Calculations with r2SCAN in VASP 6.6.1 were carried out for 8 crystals that contain lead. The table gives the resulting density and mean nearest-neighbour distance. Unlike the other columns, the mean atomic mass is derived from the formula alone and was not calculated.

| crystal | mean atomic mass (u) | density (g/cm³) | mean nearest-neighbour distance (Å) |
|---|---|---|---|
| Mg2PbS3O12 (P6_3/m) | 30 | 3.92 | 1.59 |
| BaTi2PbO6 (Pmm2) | 54 | 6.88 | 2.05 |
| LuPb2AsO6 (P4/mmm) | 76 | 9.34 | 2.12 |
| GePbP2 (I-42d) | 85 | 5.93 | 2.48 |
| Pb2Se3S (Fmm2) | 114 | 7.16 | 2.59 |
| CdPb2Te2Se (I4/mmm) | 143 | 7.51 | 2.87 |
| AuPb2 (I4/mcm) | 204 | 12.89 | 3.05 |
| SrTl2PbI6 (C2/m) | 146 | 5.66 | 3.30 |

The mean nearest-neighbour distance ranges from 1.59 Å for Mg2PbS3O12 to 3.30 Å for SrTl2PbI6. As a rule, the crystals whose mean nearest-neighbour distance is larger are also those whose mean atomic mass is higher. The tendency is not without exceptions. The tendency does not hold for SrTl2PbI6 and AuPb2: with 3.30 Å the mean nearest-neighbour distance of SrTl2PbI6 is larger than the 3.05 Å of AuPb2, while the mean atomic mass of SrTl2PbI6, 146 u, is lower than that of AuPb2, 204 u.